The defect formation energy, maximum shift of a host atom and outward shift of the neighbours of 15 aluminium vacancies in crystals that contain nitrogen were calculated with PBEsol, using VASP, and are collected in the table.

```
crystal     crystal structure                                                                              defect  defect formation energy (eV)  max. shift of a host atom (Å)  mean outward shift of neighbours (Å)
Al2B3N5                   R3m                                          Al vacancy (site 2 of 2), cell of 39 atoms                         7.396                          0.084                                  0.06
Al5InN6                  P2/m                                          Al vacancy (site 3 of 3), cell of 23 atoms                         7.783                          0.112                                  0.09
Sc2Al2InN5               R-3m                                                        Al vacancy, cell of 39 atoms                         7.685                          0.138                                  0.12
YScAl2N4                 R-3m                                                        Al vacancy, cell of 31 atoms                         8.160                          0.141                                  0.13
ScAl6GaN8                C2/m                                          Al vacancy (site 2 of 3), cell of 47 atoms                         7.619                          0.163                                  0.13
Y2Al3N5                  R-3m                                          Al vacancy (site 1 of 2), cell of 39 atoms                         8.095                          0.150                                  0.14
Sc5Al3N8                 Cmm2                                          Al vacancy (site 1 of 2), cell of 31 atoms                         7.996                          0.178                                  0.15
Al5GaN6                  P3m1                                          Al vacancy (site 1 of 5), cell of 47 atoms                         9.256                          0.229                                  0.22
GaAl3N4                  P3m1  Al vacancy (site 1 of 3), +3% biaxial strain in the (0001) plane, cell of 31 atoms                         8.864                          0.238                                  0.23
Al3P2N                   P3m1                                  Al vacancy (next to 3 N and 1 P), cell of 23 atoms                         4.473                          0.419                                  0.24
Al7GaN8                  Pmm2                                          Al vacancy (site 2 of 5), cell of 31 atoms                         9.421                          0.241                                  0.24
Al2Ga2InN5                 Cm                                          Al vacancy (site 2 of 2), cell of 29 atoms                         9.233                          0.283                                  0.25
Al3InN4                    Cm                                          Al vacancy (site 1 of 3), cell of 31 atoms                         8.930                          0.345                                  0.28
AlIn2N3                  P3m1                                                        Al vacancy, cell of 23 atoms                         8.178                          0.358                                  0.35
AlGaInN3                 P3m1                                          Al vacancy (site 2 of 2), cell of 35 atoms                         8.814                          0.488                                  0.36
```

A larger maximum shift of a host atom generally goes with a larger outward shift of the neighbours in this set. The tendency does not hold for the Al vacancy in Al3P2N relative to the Al vacancy in Al3InN4: with 0.419 Å against 0.345 Å, the Al vacancy in Al3P2N has the larger maximum shift of a host atom, but its outward shift of the neighbours of 0.24 Å is smaller than that of the Al vacancy in Al3InN4, 0.28 Å. A mean maximum shift of a host atom of 0.155 Å is found for the 4 crystals that contain scandium, against 0.268 Å for the rest. The Al vacancy in AlGaInN3 has the largest maximum shift of a host atom in the table (0.488 Å), and the Al vacancy in Al2B3N5 the smallest maximum shift of a host atom (0.084 Å). Defect energies are for neutral defects, with atoms exchanged against the pure elements.